# Films that contain germanium: calculated density of states near the Fermi level and work function

For 13 films that contain germanium, we calculated the density of states near the Fermi level and work function with LDA, using SIESTA. The results are collected in the table below. All structures used here were relaxed beforehand with PBE.

```
crystal,crystal structure,film,DOS within 0.2 eV of the Fermi level (states/eV per atom),work function (eV)
Hf3CoPd2Ge3(010),Amm2,11.8 Å,0.5,3.717
HfTiGe2(010),Amm2,5.8 Å,0.8,4.101
SiGe2Pb(11-20),P3m1,10.6 Å,0.3,4.303
Ni2SiGe(010),Pmc2_1,17.2 Å,0.4,4.453
Pt6Si3GeSn2(100),–,"8 Å, Sn at the surface",0.4,4.482
ScVGe4(110),F222,6.6 Å,0.6,4.591
GeSn(0001),R-3m,"21.5 Å, H-capped",0.0,4.600
CoNiSiGe(001),P2_1,13.8 Å,0.5,4.648
Ni2Ge(001),Pnma,7.3 Å,0.6,4.648
W2Si2GeC(010),–,"8 Å, C at the surface",0.7,4.840
CoNi2PtSi6Ge2(11-20),–,"8 Å, Pt at the surface",0.2,4.851
NiPd2RuGe2(001),P-4m2,6.5 Å,1.2,4.862
CoNi2IrSi6Ge2(11-20),–,"8 Å, Ir at the surface",0.4,5.026
```

- The values of the work function span a range between Hf3CoPd2Ge3(010), at 3.717 eV, and CoNi2IrSi6Ge2(11-20), at 5.026 eV.
- Sorting the crystals by work function does not bring any clear order into their densities of states near the Fermi level.
- A similar work function does not imply a similar density of states near the Fermi level, as GeSn(0001) and Ni2Ge(001) show: 4.600 eV and 4.648 eV in work function, but 0.0 states/eV per atom and 0.6 states/eV per atom in density of states near the Fermi level.